**Calculated mean nearest-neighbour distance, interlayer binding energy and layer spacing of sheets that contain sulfur**

PET-OMat-S+D3(BJ) calculations in UPET 0.3.1 give the mean nearest-neighbour distance, interlayer binding energy and layer spacing of the 11 sheets that contain sulfur listed here.

```
crystal                            form  mean nearest-neighbour distance (Å)  binding energy of the two layers (J/m²)  layer spacing (Å)
Bi2S3       parallel, S over a deeper S                                2.777                                    0.310              9.201
InS              turned 180°, S over In                                2.536                                    0.292              8.074
GaInSeS         turned 180°, Se over In                                2.511                                    0.300              8.048
WTeS             turned 180°, S over Te                                2.523                                    0.410              7.040
SnSeS            turned 180°, Se over S                                2.641                                    0.197              6.689
HfSeS               parallel, Se over S                                2.583                                    0.246              6.540
WSeS      turned 180°, Se over a hollow                                2.453                                    0.514              6.290
ZrS2              turned 180°, S over S                                2.559                                    0.253              6.283
PtSeS            turned 180°, Se over S                                2.442                                    0.303              5.971
SiS2        parallel, S over a deeper S                                2.302                                    0.312              5.818
PtS2     turned 180°, S over a deeper S                                2.388                                    0.467              5.082
```

Of all entries, Bi2S3 has the largest layer spacing (9.201 Å) and PtS2 the smallest (5.082 Å). The layer spacing mostly rises with the mean nearest-neighbour distance: a larger mean nearest-neighbour distance tends to mean a larger layer spacing. Compare SnSeS with InS: mean nearest-neighbour distance 2.641 Å against 2.536 Å, layer spacing 6.689 Å against 8.074 Å. The mean nearest-neighbour distance of SnSeS is larger, and still its layer spacing is smaller. HfSeS and GaInSeS also run against the tendency, since the mean nearest-neighbour distance is larger for HfSeS (2.583 Å against 2.511 Å) but the layer spacing of HfSeS (6.540 Å) is smaller than that of GaInSeS (8.048 Å).